# Band gaps for a set of crystals that contain zinc

For 9 crystals that contain zinc, we calculated the band gaps with DD-r2SCANH, using VASP, and collect the results in the following table. The geometries entering these calculations come from a prior relaxation with r2SCAN. Unlike the other columns, the mean atomic mass does not come from the calculations but simply from the formula.

```
crystal            band gap (eV)  mean atomic mass (u)
ZnBeO2 (I-42d)             5.780                  26.6
ZnSe (wurtzite)            2.759                  72.2
MgZn2SeS2 (I-4m2)          3.695                  49.7
Zn2CdC3N6 (C2/m)           4.370                  30.3
ZnCd3S4 (P-43m)            2.825                  66.4
Zn3CdS4 (P-43m)            3.475                  54.6
ZnSnO3 (R3c)               4.132                  46.4
ZnCN2 (R-3m)               4.264                  26.4
CdZnS2 (P-4m2)             3.055                  60.5
```

Looking down the table, one sees that the mean atomic mass mostly runs opposite to the band gap: crystals with a larger band gap usually have a lower mean atomic mass. A comparison of ZnBeO2 with ZnCN2 runs against this tendency: ZnBeO2 has a larger band gap (5.780 eV against 4.264 eV), and yet its mean atomic mass, 26.6 u, is higher than the 26.4 u of ZnCN2. At the two ends of the range in band gap are ZnBeO2, with 5.780 eV, and ZnSe, with 2.759 eV. Averaged over the 4 crystals that contain sulfur, the band gap is 3.263 eV. For the others, the mean is 4.261 eV.